Listed below are the volume per atom and density of 16 crystals of three elements, as calculated with PET-MAD-S 1.6+D3(BJ) in UPET 0.3.1. Unlike the other columns, the mean atomic mass was not calculated but taken from the formula.

| crystal | structure | mean atomic mass (u) | volume per atom (Å³) | density (g/cm³) |
|---|---|---|---|---|
| Hf3Si3N8 | R-3m | 52.27 | 10.59 | 8.197 |
| ZnSnO3 | R3m | 46.42 | 11.66 | 6.611 |
| MgZnO2 | Cm | 30.42 | 11.68 | 4.326 |
| Zr3GeO8 | Pmmm | 39.52 | 11.96 | 5.487 |
| ZrTi3O8 | Cm | 30.23 | 12.03 | 4.173 |
| Si3PbC4 | P3m1 | 42.44 | 12.07 | 5.838 |
| AlBiO3 | C2/m | 56.79 | 12.51 | 7.540 |
| TaNbP2 | Pc | 83.95 | 15.58 | 8.948 |
| AuAsF4 | Cmmm | 57.98 | 16.08 | 5.989 |
| NaCdF3 | cubic perovskite | 38.48 | 16.23 | 3.937 |
| W4Se7S | Cm | 110.02 | 20.47 | 8.923 |
| BiBrO | P4/nmm | 101.63 | 20.78 | 8.120 |
| W2TeSe3 | Imm2 | 122.03 | 22.03 | 9.200 |
| Sn2SeS3 | C2/m | 68.76 | 23.73 | 4.812 |
| ZrSeS | P-3m1 | 67.42 | 24.03 | 4.659 |
| Sn2Se3S | P-3m1 | 84.40 | 25.23 | 5.555 |

- Sorting by mean atomic mass brings out a trend: the volume per atom is mostly larger where the mean atomic mass is higher, even if not in every case.
- For Hf3Si3N8 and ZrTi3O8 the tendency is reversed: mean atomic mass 52.27 u against 30.23 u, volume per atom 10.59 Å³ against 12.03 Å³, so Hf3Si3N8 has the higher mean atomic mass but the smaller volume per atom.
- Of all entries, Sn2Se3S has the largest volume per atom (25.23 Å³) and Hf3Si3N8 the smallest (10.59 Å³).